This table gives the density, formation energy and mean nearest-neighbour distance of 7 crystals of space group R-3, as obtained from PET-MAD-S 1.6+D3(BJ) calculations carried out in UPET. No calculation is needed for the mean atomic mass, which follows from the formula.

```
crystal  mean atomic mass (u)  density (g/cm³)  formation energy (eV/atom)  mean nearest-neighbour distance (Å)
LiAsH6                     11              2.1                        0.31                                 1.65
LiAsF6                     24              3.6                       -2.62                                 1.77
LiAsCl6                    37              2.8                       -0.97                                 2.31
MgSbSe3                    77              4.9                       -0.60                                 2.55
InGeTe3                   114              6.1                       -0.28                                 2.63
SbI3                      126              5.1                       -0.65                                 3.00
BiI3                      147              5.8                       -0.80                                 3.08
```

The formation energy is highest for LiAsH6 (0.31 eV/atom) and lowest for LiAsF6 (-2.62 eV/atom). In this table, the formation energy and the density show no clear relation to each other.